### Crystals of two elements: Fermi velocity and density of states near the Fermi level

For 10 crystals of two elements, the Fermi velocity and density of states near the Fermi level were calculated with PW91 using GPAW, and the results are collected below. Before these calculations, all structures had been relaxed with PBE. Unlike the other columns, the mean atomic mass is not computed but simply read off from the formula.

| crystal | structure | mean Fermi velocity (×10⁵ m/s) | DOS within 0.2 eV of the Fermi level (states/eV per atom) | mean atomic mass (u) |
|---|---|---|---|---|
| Al2Cu | CdI2 type | 9.71 | 0.265 | 39 |
| AgTe | zinc blende | 5.44 | 0.893 | 118 |
| In2Au | R3m | 10.57 | 0.441 | 142 |
| FeS | zinc blende | 4.24 | 0.779 | 44 |
| NaIn | Fd-3m | 7.33 | 0.257 | 69 |
| FePd | P4/mmm | 4.66 | 0.685 | 81 |
| PbBi | P4/mmm | 10.99 | 0.541 | 208 |
| FeS | NiAs type | 2.71 | 1.032 | 44 |
| NaAg | Fd-3m | 8.98 | 0.302 | 65 |
| VPt3 | I4/mmm | 3.03 | 0.922 | 159 |

A higher density of states near the Fermi level tends to come with a lower Fermi velocity in this table. It does not hold for PbBi and NaIn. Here the crystal with the higher density of states near the Fermi level, PbBi (0.541 states/eV per atom against 0.257 states/eV per atom), is also the one whose Fermi velocity is higher (10.99 ×10⁵ m/s against 7.33 ×10⁵ m/s). The Fermi velocity ranges from 2.71 ×10⁵ m/s for FeS (NiAs type) up to 10.99 ×10⁵ m/s for PbBi. The 3 crystals that contain iron have a mean Fermi velocity of 3.87 ×10⁵ m/s, the others one of 8.01 ×10⁵ m/s.